### Ionisation energy, electron affinity and minimum direct gap of films with (11-20) faces

For 14 films with (11-20) faces, ionisation energy, electron affinity and minimum direct gap were calculated with PBE+D4 in VASP, and the table gives the results. Structures come from an earlier relaxation with PBE.

| crystal | crystal structure | film | ionisation energy (eV) | electron affinity (eV) | minimum direct gap (eV) |
|---|---|---|---|---|---|
| Cd2SeS(11-20) | R-3m | 7.9 Å | 5.17 | 4.9 | 0.3 |
| Zn2CdHgS4(11-20) | P3m1 | 10.0 Å | 5.87 | 4.4 | 1.5 |
| AlBSb2(11-20) | R3m | 8.1 Å | 4.74 | 4.3 | 0.7 |
| CdS(11-20) | wurtzite | 8.4 Å | 6.13 | 4.3 | 1.8 |
| Al5As3P2(11-20) | R3m | 8.0 Å | 5.50 | 4.3 | 1.5 |
| In2TeC(11-20) | R3m | 4.0 Å | 5.00 | 4.0 | 1.2 |
| Al2Ga2InSb5(11-20) | R3m | 8.9 Å | 4.69 | 3.9 | 1.0 |
| GaInSbAs(11-20) | P3m1 | 8.7 Å | 4.89 | 3.9 | 1.0 |
| Zn3Se2S(11-20) | P3m1 | 8.0 Å | 5.83 | 3.8 | 2.0 |
| In4BiSbP2(11-20) | – | 9 Å, Bi at the surface | 4.60 | 3.8 | 0.8 |
| Al2CuAgO4(11-20) | P-6m2 | 5.8 Å | 4.79 | 3.7 | 1.1 |
| LiAlS2(11-20) | R3m | 7.6 Å | 6.10 | 3.5 | 2.6 |
| Sr2AgAuBi2(11-20) | P-6m2 | 4.9 Å | 3.82 | 3.2 | 0.7 |
| CsRbI2(11-20) | R-3m | 13.5 Å | 5.14 | 1.8 | 3.4 |

Ionisation energy ranges from 3.82 eV for Sr2AgAuBi2(11-20) to 6.13 eV for CdS(11-20). Where the ionisation energy is higher, the minimum direct gap is mostly larger too. Cd2SeS(11-20) and Al2Ga2InSb5(11-20) go against this tendency. The ionisation energy of Cd2SeS(11-20) is 5.17 eV and that of Al2Ga2InSb5(11-20) is 4.69 eV, but the minimum direct gap of Cd2SeS(11-20), 0.3 eV, is smaller than that of Al2Ga2InSb5(11-20), 1.0 eV. For Cd2SeS(11-20) and CsRbI2(11-20) the ionisation energies are nearly equal, 5.17 eV and 5.14 eV, while the minimum direct gaps differ clearly, 0.3 eV and 3.4 eV. Mean ionisation energy: 5.82 eV for the 5 crystals that contain sulfur, 4.80 eV for the others.